The table below lists the density of states near the Fermi level, Fermi velocity, density and volume per atom of 18 crystals of space group I4/mmm, calculated with rev-vdW-DF2 in CP2K.

| crystal | DOS within 0.2 eV of the Fermi level (states/eV per atom) | mean Fermi velocity (×10⁵ m/s) | density (g/cm³) | volume per atom (Å³) |
|---|---|---|---|---|
| Rh | 1.54 | 5.15 | 11.94 | 14.31 |
| Ir | 1.21 | 6.43 | 21.62 | 14.77 |
| Pt | 1.14 | 6.46 | 20.72 | 15.64 |
| TaAl2 | 0.68 | 5.18 | 7.78 | 16.72 |
| Hf2Cd | 0.61 | 3.68 | 11.93 | 21.78 |
| ZrAu2 | 0.56 | 2.52 | 14.33 | 18.75 |
| MgN2 | 0.55 | 3.91 | 2.86 | 10.13 |
| SrN2 | 0.52 | 5.09 | 4.18 | 15.30 |
| TaAs2 | 0.47 | 8.68 | 10.76 | 17.01 |
| CaN2 | 0.45 | 5.37 | 2.96 | 12.75 |
| TiAl3 | 0.45 | 4.55 | 3.36 | 15.89 |
| In2Ag | 0.43 | 11.51 | 8.03 | 23.27 |
| NbW2 | 0.40 | 8.19 | 15.39 | 16.57 |
| TaW2 | 0.40 | 7.83 | 18.44 | 16.47 |
| YAu2 | 0.36 | 6.61 | 12.90 | 20.71 |
| GaAu2 | 0.32 | 10.03 | 14.80 | 17.34 |
| Pt2Si | 0.26 | 10.37 | 14.75 | 15.70 |
| AlAu2 | 0.24 | 11.50 | 14.06 | 16.57 |

As a general tendency, a higher Fermi velocity goes with a lower density of states near the Fermi level in this table. One exception: Pt has the higher Fermi velocity (6.46 ×10⁵ m/s against 4.55 ×10⁵ m/s for TiAl3), yet its density of states near the Fermi level (1.14 states/eV per atom) is higher than that of TiAl3 (0.45 states/eV per atom).